## Calculated Debye temperature and shear modulus for crystals that contain magnesium

The table lists 11 crystals that contain magnesium with their Debye temperature and shear modulus. All values were calculated with PET-OMat-S in UPET.

| crystal | elastic Debye temperature (K) | shear modulus (GPa) |
|---|---|---|
| MgAuSn (half-Heusler) | 131.9 | 10 |
| Mg3Bi (Cu3Au type) | 147.2 | 8 |
| MgHg3Ge2Se8 (C2) | 174.4 | 15 |
| MgZnCd2Te4 (Ama2) | 174.6 | 14 |
| Mg2HgSe2S (I-4m2) | 214.2 | 17 |
| Ba2MgS3 (P-3m1) | 244.5 | 19 |
| Mg2Zn5CdSe8 (R3m) | 246.2 | 22 |
| Mg3Te2Se (Immm) | 306.4 | 33 |
| MgZnFeNi (Pmm2) | 340.3 | 37 |
| MgCdO2 (P4/mmm) | 478.2 | 63 |
| Mg2CrMoN4 (P-6m2) | 874.7 | 177 |

The highest shear modulus belongs to Mg2CrMoN4, with 177 GPa. The lowest shear modulus belongs to Mg3Bi, with 8 GPa. On the whole, a crystal with a higher shear modulus also has a higher Debye temperature. This is a tendency, not a law. MgAuSn and Mg3Bi break the pattern. With 10 GPa against 8 GPa, MgAuSn has the higher shear modulus. Its Debye temperature of 131.9 K is lower than the 147.2 K of Mg3Bi.